The table lists the maximum gap near the Fermi level and change in volume per atom of 19 point defects in crystals that contain selenium. All values were calculated with r2SCAN in VASP.

| crystal | crystal structure | defect | max. gap near the Fermi level (eV) | change in volume (%) |
|---|---|---|---|---|
| CdAg2GeTe2Se2 | C2 | Pb-doped, cell of 32 atoms | 0.274 | 2.30 |
| ZrSe2 | P2_1/c | 25% Ta | 0.550 | -3.11 |
| Tl3AsSe3 | R3m | I-doped, cell of 28 atoms | 0.615 | 1.91 |
| MgPbSe2 | R-3m | Sb-doped, cell of 28 atoms | 0.787 | 1.87 |
| Cd4TeSe3 | Pmm2 | 6.25% Al | 0.793 | -0.58 |
| Al2GaInSe6 | Cm | 16.7% Ge | 0.893 | 0.60 |
| Cd4Te3Se | Pmm2 | Cl-doped, cell of 32 atoms | 0.903 | 1.49 |
| Na3AsSe3 | R3c | Sn-doped, cell of 28 atoms | 1.043 | 0.86 |
| MnSbSe2I | C2/m | 25% Sn | 1.065 | -0.82 |
| Mg3Te2Se | C2/m | 25% Cl | 1.089 | 1.47 |
| CdSe | wurtzite | 5.56% Be | 1.182 | -2.74 |
| MgCd3Se2S2 | Cmm2 | Cu-doped, cell of 32 atoms | 1.361 | -1.48 |
| SrCuSeF | P4/nmm | Sb-doped, cell of 32 atoms | 1.458 | 2.02 |
| MgZnCd2Se4 | Amm2 | Al-doped, cell of 32 atoms | 1.485 | 0.46 |
| Mg7SeS6 | Imm2 | 8.33% Sb | 1.539 | 3.21 |
| Zn2SeS | P-4m2 | As-doped, cell of 32 atoms | 1.840 | 0.77 |
| Be2GaCuSe4 | I-42m | Ag-doped, cell of 32 atoms | 1.997 | 1.70 |
| Mg2Zn4Se3S3 | P3m1 | Al-doped, cell of 36 atoms | 1.998 | 1.18 |
| MgSe | zinc blende | 6.25% I | 3.164 | 2.79 |

The maximum gap near the Fermi level gives no useful guide to the change in volume per atom for these crystals. The maximum gap near the Fermi level is largest for MgSe with 6.25% I and smallest for Pb-doped CdAg2GeTe2Se2. The two values are 3.164 eV and 0.274 eV.